### Net spin moment per atom and mean nearest-neighbour distance for a set of crystals that contain cobalt

Listed are 11 crystals that contain cobalt together with their net spin moment per atom and mean nearest-neighbour distance. The numbers come from calculations with PBEsol, run in VASP 6.6.1. No calculation is behind the mean atomic mass. It is fixed by the composition given in the formula.

```
crystal	structure	mean atomic mass (u)	net moment per atom (μB)	mean nearest-neighbour distance (Å)
LiMg2Co3O8	R3m	25.74	0.1	1.8891
VCo4Si	Pmc2_1	52.46	0.2	2.3294
Sc2CoGeN4	P-6m2	34.69	0.3	1.9800
KCeCo2O6	P4/mmm	39.31	0.3	2.0068
CoCu2Pt	Pmmm	95.28	0.5	2.5120
CoNiRhRu	Pm	80.40	0.6	2.4772
ZnCo3NiCu3	P-6m2	61.44	0.6	2.4581
Co4Cu	Cm	59.86	1.3	2.4311
Co6Ru	Cmcm	64.95	1.3	2.3196
Fe2Co3Ni3Pd	P31m	63.44	1.4	2.4453
Fe2Co2Ni2PdPt	Pmmm	81.06	1.4	2.5347
```

Looking down the table, you will see that a higher mean atomic mass mostly comes with a larger net spin moment per atom, although not in every case. There are exceptions, Fe2Co3Ni3Pd among them. Its net spin moment per atom (1.4 μB) is larger than that of CoCu2Pt (0.5 μB), while its mean atomic mass (63.44 u) is lower than that of CoCu2Pt (95.28 u).